For 6 crystals of three elements, the table gives the Fermi velocity and density of states near the Fermi level as obtained from PBE+D3 calculations carried out with VASP. The geometries entering these calculations come from an earlier relaxation with PBEsol. Unlike the other columns, the mean atomic mass needs no calculation. It is fixed by the formula alone.

```
crystal,structure,mean atomic mass (u),mean Fermi velocity (×10⁵ m/s),DOS within 0.2 eV of the Fermi level (states/eV per atom)
CaCO,I4mm,23,4.57,0.46
Si2GeC,P3m1,35,5.30,0.26
Li2CdAg,F-43m,59,9.44,0.36
InCuAg2,I-4m2,99,12.26,0.29
CuAuSn2,P-3m1,124,11.41,0.32
InAuTe2,R3m,142,4.26,0.22
```

The highest Fermi velocity in the table belongs to InCuAg2 (12.26 ×10⁵ m/s), the lowest to InAuTe2 (4.26 ×10⁵ m/s). Knowing the Fermi velocity of a crystal in this table tells us little about its density of states near the Fermi level.